For 9 crystals of space group I4mm, the table gives the band gaps as we calculate them with PBE, using VASP 6.6.1. The mean atomic mass does not come from the calculations: it follows from the formula.

\begin{tabular}{lrr}
\hline
crystal & band gap (eV) & mean atomic mass (u) \\
\hline
MgSe & 1.37 & 51.64 \\
SnTe & 0.31 & 123.16 \\
Na3LaO3 & 1.00 & 36.55 \\
GeSn3O4 & 0.74 & 61.59 \\
HgTe & 0.00 & 164.09 \\
IrRuSi3 & 0.00 & 75.51 \\
ZrWSi & 0.00 & 101.05 \\
ZnTl2 & 0.00 & 158.05 \\
LiCl & 6.12 & 21.20 \\
\hline
\end{tabular}

Crystals with a larger band gap mostly have a lower mean atomic mass. SnTe and IrRuSi3 go against this tendency. The band gap of SnTe is larger (0.31 eV against 0.00 eV), yet its mean atomic mass is higher (123.16 u against 75.51 u).